### Calculated volume per atom, Debye temperature, Young's modulus and elastic constant C44 of crystals of space group P-3m1 that contain oxygen

This table summarises the volume per atom, Debye temperature, Young's modulus and elastic constant C44 of 9 crystals of space group P-3m1 that contain oxygen. Each value comes from a PET-OMat-S calculation run in UPET.

| crystal | volume per atom (Å³) | elastic Debye temperature (K) | Young's modulus (GPa) | C44 (GPa) |
|---|---|---|---|---|
| Hf2VO6 | 10.4 | 544.94 | 297.37 | 175.0 |
| Zn2NiO3 | 9.9 | 491.98 | 176.67 | 58.9 |
| MgNi2O3 | 9.5 | 666.76 | 253.29 | 103.1 |
| Lu2O3 | 12.7 | 302.40 | 125.93 | 84.7 |
| Y2O3 | 13.7 | 381.81 | 111.01 | 73.1 |
| Mn2NiO3 | 10.8 | 552.05 | 193.66 | 69.7 |
| Ba2LaAl3O9 | 11.9 | 509.04 | 188.30 | 61.3 |
| LaLuAl2O6 | 12.5 | 476.78 | 178.76 | 115.7 |
| La2O3 | 16.6 | 309.39 | 98.14 | 55.0 |

The largest volume per atom in the table belongs to La2O3, at 16.6 Å³, and the smallest to MgNi2O3, at 9.5 Å³. As a rule, though not in every case, the Debye temperature is lower where the volume per atom is larger. The tendency does not hold for Mn2NiO3 and Zn2NiO3. The volume per atom is 10.8 Å³ for Mn2NiO3 and 9.9 Å³ for Zn2NiO3, while the Debye temperature is 552.05 K and 491.98 K respectively, so the Debye temperature of Mn2NiO3 is higher.